This table shows the lattice parameter a and density of 9 crystals of space group Pmmm that contain silicon. None of the values is measured: all were calculated in the unnamed code with r2SCAN.

| crystal | a (Å) | density (g/cm³) |
|---|---|---|
| ZrTi2VSi4 | 3.608 | 4.88 |
| TiPdSi2 | 3.545 | 6.23 |
| TaCoSi2 | 3.545 | 9.46 |
| NbCoSi2 | 3.530 | 6.63 |
| TiTaSi2 | 3.566 | 7.87 |
| HfCoSi2 | 3.756 | 8.86 |
| Ti3VSi2Ge2 | 3.579 | 5.55 |
| VCoSi2 | 3.318 | 6.01 |
| Ta4Si3Ge | 3.561 | 11.54 |

The lattice parameter a of HfCoSi2, 3.756 Å, is the largest in the table, while that of VCoSi2, 3.318 Å, is the smallest. The lattice parameter a and the density seem to vary independently of each other in this table.